**Crystals of three elements: elastic constant C44, static permittivity, basal-plane lattice thermal conductivity at 300 K and bulk modulus**

All values in the table below are results of calculations with PBEsol in VASP 6.6.1. They give the elastic constant C44, static permittivity, basal-plane lattice thermal conductivity at 300 K and bulk modulus of 7 crystals of three elements.

\begin{tabular}{lrrrrr}
\hline
crystal & structure & C44 (GPa) & static relative permittivity & basal-plane lattice thermal conductivity at 300 K (W/(m K)) & bulk modulus (GPa) \\
\hline
Zn2CdS3 & I-4m2 & 36.60 & 9.42 & 14.51 & 71.9 \\
LaClO & P4/nmm & 32.84 & 15.46 & 6.86 & 79.9 \\
MgAl2Se4 & I-42m & 20.11 & 8.32 & 11.80 & 38.7 \\
AlInO3 & R32 & 83.00 & 13.08 & 8.82 & 201.0 \\
Ga2CdS4 & I-4 & 34.16 & 9.40 & 6.87 & 41.2 \\
CsMg4P3 & P4/mmm & 11.57 & 13.34 & 3.68 & 31.7 \\
YTlSe2 & R-3m & 31.12 & 22.20 & 1.73 & 44.9 \\
\hline
\end{tabular}

- The highest static permittivity in the table belongs to YTlSe2, with 22.20, and the lowest to MgAl2Se4, with 8.32.
- The static permittivity and the basal-plane lattice thermal conductivity at 300 K tend to move in opposite directions across the table.
- A counterexample is provided by Zn2CdS3 and MgAl2Se4. The static permittivity is 9.42 for Zn2CdS3 and 8.32 for MgAl2Se4, so that of Zn2CdS3 is higher. The basal-plane lattice thermal conductivity at 300 K is 14.51 W/(m K) for Zn2CdS3 and 11.80 W/(m K) for MgAl2Se4, so that of Zn2CdS3 is higher.
- With almost equal static permittivity, at 13.08 for AlInO3 and 13.34 for CsMg4P3, the two crystals differ distinctly in basal-plane lattice thermal conductivity at 300 K, at 8.82 W/(m K) and 3.68 W/(m K) respectively.